## Calculated mean nearest-neighbour distance, band gap and surface energy for films that contain arsenic

I ran PBEsol calculations in VASP for 19 films that contain arsenic, and the table gives the resulting mean nearest-neighbour distance, band gap and surface energy.

```
crystal              crystal structure    film  mean nearest-neighbour distance (Å)  band gap (eV)  surface energy (J/m²)
BAs(110)                   zinc blende   8.5 Å                               2.0334          0.351                   1.70
AlGa2As2N(100)                   I-4m2   3.7 Å                               2.1440          0.433                   0.55
Fe2Ni2AsP(11-20)                  R-3m   5.6 Å                               2.2051          0.000                   1.62
RuAs2(100)                        Pnnm  10.9 Å                               2.3934          0.000                   2.30
AlAs(10-10)                   wurtzite   6.9 Å                               2.4094          1.519                   0.70
Al2Ga3SbAs4(11-20)                 R3m   4.1 Å                               2.4254          1.552                   0.54
Al3In2As5(11-20)                   R3m   4.1 Å                               2.4475          1.714                   0.55
CaMnFeAs2(100)                   I-4m2   5.7 Å                               2.4661          0.000                   1.41
Sb4AsPS4(010)                       Cm   7.9 Å                               2.4678          0.320                   0.54
AlGa2SbAs2(100)                  I-4m2   6.2 Å                               2.4907          0.000                   0.70
KMnFeAs2(110)                     Cmme   7.3 Å                               2.4992          0.000                   1.04
GaIn2As3(010)                       Cc  12.6 Å                               2.5051          0.670                   0.59
AlGaSbAs(11-20)                    R3m  12.6 Å                               2.5062          0.614                   0.57
Al3Ga2Sb2As3(11-20)                R3m   8.3 Å                               2.5077          0.790                   0.60
GaIn2SbAs2(11-20)                 P3m1   4.3 Å                               2.5436          1.335                   0.38
InAs(10-10)                   wurtzite  14.9 Å                               2.6131          0.409                   0.47
BaZn2As2(101)                   I4/mmm  11.7 Å                               2.6595          0.343                   0.64
SnAs(110)                    rock salt  10.1 Å                               2.7858          0.000                   0.70
PrAs(001)                    rock salt   5.9 Å                               2.9104          0.000                   0.77
```

- The surface energy and the band gap tended to move in opposite directions: where the surface energy was higher, the band gap was mostly smaller.
- One exception was AlAs(10-10): its surface energy was higher than that of Sb4AsPS4(010) (0.70 J/m² against 0.54 J/m²), yet its band gap was larger (1.519 eV against 0.320 eV).
- Another exception was BAs(110). Its surface energy of 1.70 J/m² was higher than the 0.70 J/m² of AlGa2SbAs2(100), but its band gap, 0.351 eV, was larger than the 0.000 eV of AlGa2SbAs2(100).
- I split the table into the 7 crystals that contain aluminium and the remainder. The mean band gap was 0.946 eV for the first group and 0.286 eV for the second.